**Results for crystals of space group Amm2: minimum direct gaps**

Calculations with PBEsol in GPAW 26.7.0 gave the minimum direct gaps shown below for 9 crystals of space group Amm2. The crystal structures were relaxed beforehand with a different method, PBE. The column for mean atomic mass follows directly from each formula and involves no calculation of the crystal.

\begin{tabular}{lrr}
\hline
crystal & mean atomic mass (u) & minimum direct gap (eV) \\
\hline
NaLiCl2O8 & 19 & 5.75 \\
KScTi2O6 & 28 & 3.11 \\
Mg2ZrTiO6 & 28 & 3.05 \\
ScTaPb2O6 & 74 & 2.79 \\
BaCaTi2O6 & 37 & 2.61 \\
SrCaTi2O6 & 32 & 2.47 \\
ZrHfTi2O8 & 41 & 2.32 \\
MgZn3O4 & 36 & 1.17 \\
Al4SbAs2P & 51 & 0.62 \\
\hline
\end{tabular}

Sorting by minimum direct gap shows a tendency: a larger minimum direct gap is usually paired with a lower mean atomic mass. One exception is ScTaPb2O6 against MgZn3O4: ScTaPb2O6 has the larger minimum direct gap (2.79 eV against 1.17 eV), yet its mean atomic mass is higher (74 u against 36 u). The calculations do not address whether these crystals can all be made. Some have not been made.